**Calculated substitution energy and maximum gap near the Fermi level of chlorine-doped crystals**

The table below lists the substitution energy and maximum gap near the Fermi level of 10 chlorine-doped crystals. All values were calculated with PBEsol in GPAW.

```
crystal	crystal structure	defect	substitution energy (eV)	max. gap near the Fermi level (eV)
NaF	rock salt	Cl-doped, cell of 32 atoms	2.5	5.7
Pb2CBr2O3	P4/mbm	Cl-doped, cell of 32 atoms	-0.2	2.7
TiO2	P4_2/mnm	Cl-doped, cell of 24 atoms	3.0	1.9
SrTiO3	P4/mbm	Cl-doped, cell of 30 atoms	3.4	1.8
SnSiO4	Cmmm	Cl-doped, cell of 24 atoms	3.7	0.8
MgCd2SeS2	Cm	Cl-doped, −2.4% biaxial strain in the (11-20) plane, cell of 24 atoms	0.7	0.8
Mg3CdO4	P4/mmm	Cl-doped, −1% biaxial strain in the (001) plane, cell of 32 atoms	5.0	0.7
Zn3CdTeS3	P3m1	Cl-doped, cell of 32 atoms	0.1	0.6
SnO2	P4_2/mnm	Cl-doped, −0.8% biaxial strain in the (001) plane, cell of 24 atoms	4.0	0.6
PtS	P4_2/mmc	Cl-doped, −0.75% biaxial strain in the (001) plane, cell of 32 atoms	1.6	0.3
```

For this set of crystals, there is no clear link between the maximum gap near the Fermi level and the substitution energy. We can split the table into two groups: 3 crystals that contain sulfur, with a mean substitution energy of 0.8 eV, and the rest, with a mean of 3.1 eV. The defect energies are for neutral defects, with atoms exchanged with the pure elements.